This table gives the density, formation energy and volume per atom of 12 crystals of space group I4/mmm. The figures were calculated, using PET-OMAD-S within UPET.

```json
[
  {"crystal": "CaMg2", "density (g/cm³)": 1.784, "formation energy (eV/atom)": -0.06, "volume per atom (Å³)": 27.510},
  {"crystal": "Ca2ZnAs2", "density (g/cm³)": 3.622, "formation energy (eV/atom)": -0.81, "volume per atom (Å³)": 27.082},
  {"crystal": "Al6Cu2Ru", "density (g/cm³)": 4.500, "formation energy (eV/atom)": -0.20, "volume per atom (Å³)": 15.993},
  {"crystal": "Ti4Al3Cu", "density (g/cm³)": 4.575, "formation energy (eV/atom)": -0.31, "volume per atom (Å³)": 15.242},
  {"crystal": "ZrTi2", "density (g/cm³)": 5.597, "formation energy (eV/atom)": 0.06, "volume per atom (Å³)": 18.490},
  {"crystal": "Cu3BrCl2", "density (g/cm³)": 5.694, "formation energy (eV/atom)": -0.21, "volume per atom (Å³)": 16.597},
  {"crystal": "ZrTi3N4", "density (g/cm³)": 6.035, "formation energy (eV/atom)": -1.91, "volume per atom (Å³)": 10.004},
  {"crystal": "LaRu2P2", "density (g/cm³)": 7.841, "formation energy (eV/atom)": -1.08, "volume per atom (Å³)": 17.068},
  {"crystal": "Zr2HfC3", "density (g/cm³)": 8.741, "formation energy (eV/atom)": -0.96, "volume per atom (Å³)": 12.569},
  {"crystal": "TaSi2", "density (g/cm³)": 9.108, "formation energy (eV/atom)": -0.49, "volume per atom (Å³)": 14.410},
  {"crystal": "TaAl2Ru", "density (g/cm³)": 9.261, "formation energy (eV/atom)": -0.23, "volume per atom (Å³)": 15.061},
  {"crystal": "TiTa3C4", "density (g/cm³)": 12.403, "formation energy (eV/atom)": -0.80, "volume per atom (Å³)": 10.690}
]
```

There is a tendency, rather than a strict rule, for a higher density to accompany a smaller volume per atom. The trend does not hold for TaAl2Ru and ZrTi3N4. Although the density of TaAl2Ru is higher (9.261 g/cm³ against 6.035 g/cm³), its volume per atom of 15.061 Å³ is larger than the 10.004 Å³ of ZrTi3N4. Although TaAl2Ru has the larger volume per atom, it is denser than ZrTi3N4. The reason lies entirely in the mass: the mean atomic mass is 84.0 u for TaAl2Ru against 36.4 u for ZrTi3N4, and density is mean atomic mass divided by volume per atom.